Maximum shift of a host atom and gap between filled and empty levels of point defects in crystals that contain scandium

Each row is one of 10 point defects in crystals that contain scandium, with its calculated maximum shift of a host atom and gap between filled and empty levels. The method was r2SCAN, and the program was the unnamed code.

```
crystal,crystal structure,defect,max. shift of a host atom (Å),gap between filled and empty levels (eV)
ScAlIn2O4,P-3m1,"In-on-Sc antisite, cell of 32 atoms",0.06,0.000
Sc4In3N7,C2/m,"Sc-on-In antisite (site 2 of 2), cell of 28 atoms",0.07,1.586
Y3ScAl4In4N12,P3m1,"Y-on-In antisite (site 1 of 2), cell of 24 atoms",0.10,1.830
Sc3InN4,Pmm2,"N vacancy (site 3 of 4), cell of 31 atoms",0.21,0.000
Sc3Al2InN6,P4mm,"N interstitial, cell of 49 atoms",0.26,0.000
ScNiSb,half-Heusler,"Sc-on-Ni antisite, cell of 24 atoms",0.27,0.000
ScAsSe,I4/mmm,"C interstitial, cell of 31 atoms",0.30,0.000
Y6ScGaN8,C2/m,"Sc-on-Y antisite (site 1 of 3), cell of 32 atoms",0.46,0.816
Sc2SeO2,I4/mmm,"Se vacancy, cell of 44 atoms",0.51,0.020
ScSbTe2Se,–,"Te-on-Sb antisite, sheet, cell of 35 atoms",0.59,0.246
```

No crystal in the table exceeds the Te-on-Sb antisite in ScSbTe2Se in maximum shift of a host atom, at 0.59 Å. None falls below the In-on-Sc antisite in ScAlIn2O4, at 0.06 Å. Across these rows, maximum shift of a host atom and gap between filled and empty levels vary without a clear pattern.